For 9 films with (110) faces, the work function and density of states near the Fermi level were calculated with PBE. The calculations were done in CP2K. The table shows the results.

| crystal | crystal structure | film | work function (eV) | DOS within 0.2 eV of the Fermi level (states/eV per atom) |
|---|---|---|---|---|
| AlRh(110) | CsCl type | 12.7 Å | 5.0 | 0.330 |
| LiMgHgPd(110) | F-43m | 9.2 Å | 4.0 | 0.457 |
| Li(110) | – | 11 Å, Li at the surface | 3.0 | 0.492 |
| TiSiGe(110) | F222 | 8.5 Å | 4.0 | 0.543 |
| TiAlNi2(110) | Heusler | 6.3 Å | 4.3 | 0.635 |
| TiTaSi4(110) | F222 | 6.3 Å | 4.3 | 0.640 |
| Hf2NiRu(110) | Heusler | 9.1 Å | 4.1 | 0.734 |
| VW2Si2Ge(110) | – | 9 Å, V at the surface | 5.0 | 0.778 |
| ScAg(110) | CsCl type | 12.0 Å | 3.6 | 1.028 |

The density of states near the Fermi level ranges from 0.330 states/eV per atom for AlRh(110) to 1.028 states/eV per atom for ScAg(110). In this table, the work function and the density of states near the Fermi level are not clearly related.